# Calculated Fermi velocity, density of states near the Fermi level and mean nearest-neighbour distance of crystals that contain platinum

We start with a table of 7 crystals that contain platinum. Its columns show the Fermi velocity, density of states near the Fermi level and mean nearest-neighbour distance, each calculated with GPAW at the RPBE level.

| crystal | mean Fermi velocity (×10⁵ m/s) | DOS within 0.2 eV of the Fermi level (states/eV per atom) | mean nearest-neighbour distance (Å) |
|---|---|---|---|
| FePt (CsCl type) | 3.06 | 1.4 | 2.67 |
| Fe3Pt (Cu3Au type) | 2.82 | 1.1 | 2.67 |
| VNiPt (Imm2) | 3.38 | 0.9 | 2.63 |
| ScPt (CsCl type) | 6.89 | 0.6 | 2.88 |
| PtSb (NiAs type) | 7.48 | 0.5 | 2.81 |
| PtSn (NiAs type) | 9.08 | 0.4 | 2.78 |
| NiPtSi2 (P4mm) | 5.53 | 0.3 | 2.39 |

There is a tendency here: the higher the density of states near the Fermi level, the lower the Fermi velocity. It does not hold for every pair. Compared with NiPtSi2, PtSb has the higher density of states near the Fermi level (0.5 states/eV per atom against 0.3 states/eV per atom), yet its Fermi velocity of 7.48 ×10⁵ m/s is higher than the 5.53 ×10⁵ m/s of NiPtSi2. The Fermi velocity ranges from 2.82 ×10⁵ m/s for Fe3Pt up to 9.08 ×10⁵ m/s for PtSn.